# The net spin moment per atom, volume per atom and band gap on the k-point mesh of crystals that contain yttrium from calculation

Listed in the table are the net spin moment per atom, volume per atom and band gap on the k-point mesh of 8 crystals that contain yttrium, computed with PBE+U using the VASP code. Zero stands for any gap under 0.1 eV.

```
crystal    structure  net moment per atom (μB)  volume per atom (Å³)  gap on the k-point mesh (eV)
BaY2Mn2O7     I4/mmm                      0.67                 12.92                          0.00
LiYCr2O6      Pmn2_1                      0.40                 10.38                          0.61
YMnTeO6         C2/c                      0.44                 12.83                          1.32
BaYMnO4         Pnma                      0.00                 13.81                          1.76
YSc2CrO6      Cmc2_1                      0.30                 11.99                          2.00
Y2FeSbO7        Imma                      0.00                 12.49                          2.32
YCrO3           Pnma                      0.00                 11.36                          3.14
NaYNi2F8        I422                      0.33                 12.61                          4.31
```

If you sort the table by band gap on the k-point mesh, you will find that a larger band gap on the k-point mesh generally means a smaller net spin moment per atom. One exception is worth pointing out: NaYNi2F8 has a larger band gap on the k-point mesh than BaYMnO4 (4.31 eV against 1.76 eV), but its net spin moment per atom is larger, 0.33 μB compared with 0.00 μB.